In this example, UPET and PET-OMat-S were used to calculate the outward shift of the neighbours and defect formation energy for 13 point defects in crystals that contain germanium, and the results are collected in the table below.

```
crystal     crystal structure                                             defect  mean outward shift of neighbours (Å)  defect formation energy (eV)
SiGeO4                   Pmmm         Si vacancy (site 1 of 2), cell of 35 atoms                                  0.15                         13.58
ZnGeO3                    R-3                Zn-on-Ge antisite, cell of 40 atoms                                  0.11                          3.98
Si5GeN8                   I-4  Ge-on-Si antisite (site 2 of 2), cell of 28 atoms                                  0.09                          2.25
SiGe2                    Imma                Ge-on-Si antisite, cell of 30 atoms                                  0.05                          0.02
Si5Ge                   P-3m1  Ge-on-Si antisite (site 1 of 5), cell of 48 atoms                                  0.03                          0.06
ThRu2Ge2               I4/mmm                       Th vacancy, cell of 24 atoms                                  0.01                          4.16
Si2GeN4                    P1         N vacancy (site 6 of 16), cell of 27 atoms                                  0.00                          5.02
WMoSi2Ge2                C2/m                 W-on-Mo antisite, cell of 36 atoms                                  0.00                          0.51
WMoSi3Ge                 Amm2                       Ge vacancy, cell of 35 atoms                                 -0.04                          1.46
CoNi2RuGe4                 Pm         Co vacancy (site 1 of 2), cell of 31 atoms                                 -0.04                          0.78
SiGe                       Cm  Si-on-Ge antisite (site 1 of 6), cell of 36 atoms                                 -0.04                          0.23
Si3Ge2                     Cm        Ge vacancy (next to 4 Si), cell of 29 atoms                                 -0.27                          3.58
Si3Ge                     R-3                       Si vacancy, cell of 31 atoms                                 -0.40                          1.83
```

In this set of crystals, the defect formation energy does not tell us much about the outward shift of the neighbours. The two show no clear connection. Looking down the column, the Si vacancy in SiGeO4 has the highest defect formation energy in the table (13.58 eV), while the Ge-on-Si antisite in SiGe2 has the lowest (0.02 eV). Here every defect is neutral, and the energies assume that atoms are exchanged with the pure elements.